Each of the 11 films that contain cadmium in the table has its band gap and mean nearest-neighbour distance listed, as calculated with PBE in SIESTA 5.4.2.

```
crystal,crystal structure,film,band gap (eV),mean nearest-neighbour distance (Å)
Li2CdAg(100),–,"11 Å, Ag at the surface",0.0,2.77
CdCu2Sn(11-20),P-6m2,6.3 Å,0.0,2.58
ZnCdSeS(11-20),P3m1,6.2 Å,2.3,2.41
CdS(110),zinc blende,18.8 Å,1.5,2.54
CdPbBi2(001),–,"13 Å, Cd at the surface",0.0,3.13
Mg2CdO3(110),I4/mmm,8.9 Å,1.4,2.16
Li10Cd5Cu2Ag3(100),–,"11 Å, Cu at the surface",0.0,2.72
ScInCdO4(11-20),R3m,7.0 Å,1.4,2.10
CdF2(111),fluorite,19.0 Å,3.0,2.38
ZnCd(11-20),–,"9 Å, Cd at the surface",0.0,2.72
TiCd(100),P4/nmm,7.2 Å,0.0,2.80
```

In most pairs, the crystal with the larger mean nearest-neighbour distance has the smaller band gap. The tendency does not hold for ZnCdSeS(11-20) and ScInCdO4(11-20). The mean nearest-neighbour distance of ZnCdSeS(11-20) is larger, at 2.41 Å against 2.10 Å, but its band gap is larger: 2.3 eV against 1.4 eV. For the mean nearest-neighbour distance, the two ends of the table are ScInCdO4(11-20) at 2.10 Å and CdPbBi2(001) at 3.13 Å.